Mean nearest-neighbour distance, formation energy, minimum optical phonon frequency and elastic constant C12 of crystals that contain hafnium

Calculations with SevenNet-l3i5 in SevenNet gave the mean nearest-neighbour distance, formation energy, minimum optical phonon frequency and elastic constant C12 of the 13 crystals that contain hafnium listed here.

| crystal | structure | mean nearest-neighbour distance (Å) | formation energy (eV/atom) | min. optical phonon at Γ (cm⁻¹) | C12 (GPa) |
|---|---|---|---|---|---|
| CaSc2HfO6 | R3 | 2.088 | −3.44 | 150 | 130.8 |
| HfTiPb2O6 | Fm-3m | 2.169 | −2.42 | −119 | 105.9 |
| HfTaW4 | F-43m | 2.823 | −0.09 | 81 | 206.0 |
| HfAl2PbO6 | P-3m1 | 1.942 | −2.54 | 48 | 107.0 |
| Hf2AlC3 | P-3m1 | 2.265 | −0.43 | 92 | 109.8 |
| HfMoN | P3m1 | 2.148 | −0.69 | 127 | 206.1 |
| Ba2SrHf3O9 | P-3m1 | 2.260 | −3.38 | −45 | 92.2 |
| Hf3TiC4 | R-3m | 2.278 | −0.95 | 91 | 126.9 |
| Hf2AlW2C3 | P-3m1 | 2.284 | −0.32 | −172 | 117.0 |
| HfCrN2 | P-6 | 2.007 | −0.94 | 101 | 201.9 |
| Hf4TiC5 | R-3m | 2.286 | −0.96 | 78 | 126.3 |
| SrHfO2F2 | R3m | 2.186 | −3.56 | 91 | 113.0 |
| HfGeSe4 | I4_1/a | 2.568 | −0.65 | 41 | 59.9 |

Crystals with a higher elastic constant C12 mostly had a higher minimum optical phonon frequency as well. Against this tendency, the minimum optical phonon frequency of HfTaW4 (81 cm⁻¹) was lower than that of Hf2AlC3 (92 cm⁻¹), even though its elastic constant C12 was higher (206.0 GPa against 109.8 GPa).

Hf2AlW2C3 also departed from the tendency when compared with HfAl2PbO6. Its elastic constant C12 was higher (117.0 GPa against 107.0 GPa), but its minimum optical phonon frequency was lower (−172 cm⁻¹ against 48 cm⁻¹). At 206.1 GPa, HfMoN showed the highest elastic constant C12 of the table. HfGeSe4 showed the lowest elastic constant C12, at 59.9 GPa.

The table gave phonon frequencies as computed, with imaginary frequencies written as negative values. Any negative entry therefore meant that the structure, as set up, was not stable. The calculations did not settle whether every crystal listed can be made. Some are known only on paper.